The values of mean nearest-neighbour distances in this table are calculated, not measured. They come from EAM runs in LAMMPS for 8 crystals of three elements. Mean atomic masses are taken from the formulas.

```
crystal           mean atomic mass (u)  mean nearest-neighbour distance (Å)
Al4NiPt3 (R3)                       94                                2.554
Fe3Ni8Pt (Pmmm)                     69                                2.493
FeCoPt2 (Cmmm)                     126                                2.613
FeCo2Ni (I4/mmm)                    58                                2.505
Co2Cu2Ag (R3m)                      71                                2.552
Co3Ni2Pd5 (P3m1)                    83                                2.578
TaCo6W (P-6m2)                      90                                2.560
Fe7Co5Ni2 (P2/m)                    57                                2.456
```

The mean nearest-neighbour distance is largest for FeCoPt2, with 2.613 Å. It is smallest for Fe7Co5Ni2, with 2.456 Å. A higher mean atomic mass usually goes with a larger mean nearest-neighbour distance here. This is a tendency, not a strict rule. Al4NiPt3 has a higher mean atomic mass than Co3Ni2Pd5, at 94 u against 83 u. Yet its mean nearest-neighbour distance is smaller, at 2.554 Å against 2.578 Å.